Effective electron mass and lattice parameter a for crystals of space group P-6m2

The table lists 7 crystals of space group P-6m2. For each, it gives the effective electron mass and lattice parameter a. The values were calculated with PBE+D3 in CP2K.

```
crystal	electron mass (mₑ)	a (Å)
In2SeS	0.09	3.9895
GaSe	0.10	3.8093
GaInS2	0.16	3.7578
GaS	0.18	3.6154
AlBAsN	0.24	3.2544
Al2SeS	0.51	3.6603
SrCaO2	0.73	3.4478
```

- We saw a tendency in the table. Where the lattice parameter a was larger, the effective electron mass was mostly smaller.
- The tendency failed for Al2SeS and GaS. Al2SeS had a larger lattice parameter a (3.6603 Å against 3.6154 Å). But its effective electron mass of 0.51 mₑ was larger than the 0.18 mₑ of GaS.
- The effective electron mass was largest for SrCaO2 (0.73 mₑ) and smallest for In2SeS (0.09 mₑ).